Calculated Young's modulus, density, maximum zone-centre phonon frequency without LO shift and minimum optical phonon frequency of crystals of space group Cm

Listed below are 11 crystals of space group Cm with their Young's modulus, density, maximum zone-centre phonon frequency without LO shift and minimum optical phonon frequency. All values were calculated with MACE-MPA-0+D3(BJ), using MACE.

| crystal | Young's modulus (GPa) | density (g/cm³) | max. phonon at Γ, no LO shift (cm⁻¹) | min. optical phonon at Γ (cm⁻¹) |
|---|---|---|---|---|
| MgZnCd2Se4 | 40.90 | 4.91 | 277.4 | 29.6 |
| Bi2Sb2Te3Se3 | 39.18 | 7.07 | 178.5 | 38.8 |
| Zn4TeSe3 | 62.77 | 5.39 | 219.2 | 43.2 |
| Zn5Te3Se2 | 57.92 | 5.53 | 216.9 | 44.9 |
| Al2In3As5 | 65.97 | 4.93 | 349.7 | 49.3 |
| MgZn3Cd2O6 | 78.10 | 5.58 | 534.6 | 51.3 |
| AlGa5As6 | 94.92 | 5.00 | 342.8 | 64.3 |
| LuAl2InO6 | 175.17 | 6.04 | 771.8 | 66.9 |
| WMo2Se3S3 | 108.90 | 6.92 | 422.4 | 92.0 |
| TaNbAl2O8 | 193.35 | 5.23 | 903.9 | 101.9 |
| ScAlO3 | 195.44 | 3.78 | 802.9 | 147.4 |

The tendency is for the minimum optical phonon frequency to be higher in crystals whose Young's modulus is higher. MgZnCd2Se4 and Bi2Sb2Te3Se3 are an exception. The Young's modulus of MgZnCd2Se4, 40.90 GPa, exceeds that of Bi2Sb2Te3Se3, 39.18 GPa, yet the minimum optical phonon frequency of MgZnCd2Se4 is lower: 29.6 cm⁻¹ against 38.8 cm⁻¹. At the top of the range in Young's modulus stands ScAlO3, with 195.44 GPa. At the bottom stands Bi2Sb2Te3Se3, with 39.18 GPa. Mean Young's modulus: 160.51 GPa for the 4 crystals that contain oxygen, 67.22 GPa for the rest.